All formation energy and minimum optical phonon frequency values in the following table come from SevenNet-l3i5 calculations in SevenNet. The table covers 6 crystals that contain nitrogen.

| crystal | formation energy (eV/atom) | min. optical phonon at Γ (cm⁻¹) |
|---|---|---|
| Cu4NF (P-43m) | 0.043 | −94 |
| TiMo5N6 (P-3m1) | −0.399 | −160 |
| Zr3WMo2N6 (P3m1) | −0.806 | 56 |
| HfCrN2 (P-6) | −0.944 | 101 |
| YSc2InN4 (I-4m2) | −1.287 | 145 |
| ZrHf3N4 (R-3m) | −1.780 | 82 |

No crystal in the table has a minimum optical phonon frequency above that of YSc2InN4 (145 cm⁻¹) or below that of TiMo5N6 (−160 cm⁻¹). A higher formation energy tends to come with a lower minimum optical phonon frequency here, although the pattern is not strict. Compare Cu4NF with TiMo5N6: with formation energy values of 0.043 eV/atom and −0.399 eV/atom, the formation energy of Cu4NF is higher. Its minimum optical phonon frequency, however, is higher, at −94 cm⁻¹ against −160 cm⁻¹. Imaginary phonon frequencies appear in the table as negative values. Whenever one turns up, we can conclude that the structure is not stable in this form.